# Table of mean nearest-neighbour distance and density for crystals of the Cu3Au type

The table lists the mean nearest-neighbour distance and density of 9 crystals of the Cu3Au type, calculated with SCAN in VASP. Mean atomic masses follow from the formulas, not from the calculations.

| crystal | mean nearest-neighbour distance (Å) | mean atomic mass (u) | density (g/cm³) |
|---|---|---|---|
| MnNi3 | 2.497 | 57.8 | 8.71 |
| Cu3As | 2.600 | 66.4 | 8.87 |
| YPb3 | 3.422 | 177.6 | 10.41 |
| HfRh3 | 2.747 | 121.8 | 13.79 |
| MgAu3 | 2.870 | 153.8 | 15.27 |
| CdAu3 | 2.921 | 175.8 | 16.57 |
| YPt3 | 2.867 | 168.5 | 16.80 |
| InPt3 | 2.809 | 175.0 | 18.54 |
| NbIr3 | 2.725 | 167.4 | 19.42 |

Mean atomic mass and mean nearest-neighbour distance tend to rise together: a higher mean atomic mass mostly means a larger mean nearest-neighbour distance. Against this, InPt3 has a higher mean atomic mass than MgAu3 (175.0 u against 153.8 u) but a smaller mean nearest-neighbour distance (2.809 Å against 2.870 Å). The mean nearest-neighbour distance ranges from 2.497 Å for MnNi3 to 3.422 Å for YPb3.